**Crystals of space group P-6m2: Poisson's ratio, elastic constant C33 and volume per atom**

The workflow computed Poisson's ratio, elastic constant C33 and volume per atom for 14 crystals of space group P-6m2. It used MACE-MPA-0 as the method and MACE 0.3.16 as the program. The results are collected in the following table.

```
crystal    Poisson's ratio  C33 (GPa)  volume per atom (Å³)
TaWSb2              0.3494     215.42                  20.3
NiAgIr6             0.3456     432.20                  14.4
Ni2SnBi             0.2948     129.96                  18.8
Lu2ScAlO6           0.2984     223.57                  12.3
Co2Cu               0.3150     308.65                  11.3
AlCo2Cu             0.3089     288.36                  11.7
Ga2CuAgO4           0.3265     394.67                  12.0
WMo3N4              0.2893     870.77                   9.9
LuGaGe              0.3125     133.10                  19.6
Al2CuAgO4           0.3081     463.45                  10.9
TiCo6Mo             0.3012     348.42                  11.6
YAlN2               0.3143     255.19                  14.3
CoRu2Mo             0.3349     495.24                  13.6
Y2Te2O              0.4403     124.11                  27.8
```

The volume per atom ranges from 9.9 Å³ for WMo3N4 to 27.8 Å³ for Y2Te2O. As a rule, the elastic constant C33 is lower in crystals whose volume per atom is larger. CoRu2Mo and Co2Cu are an example of an exception. Although the volume per atom of CoRu2Mo is larger, at 13.6 Å³ against 11.3 Å³, its elastic constant C33 is higher, at 495.24 GPa against 308.65 GPa. Consider the 4 crystals that contain copper. Their volume per atom averages 11.5 Å³. The remaining crystals average 16.3 Å³.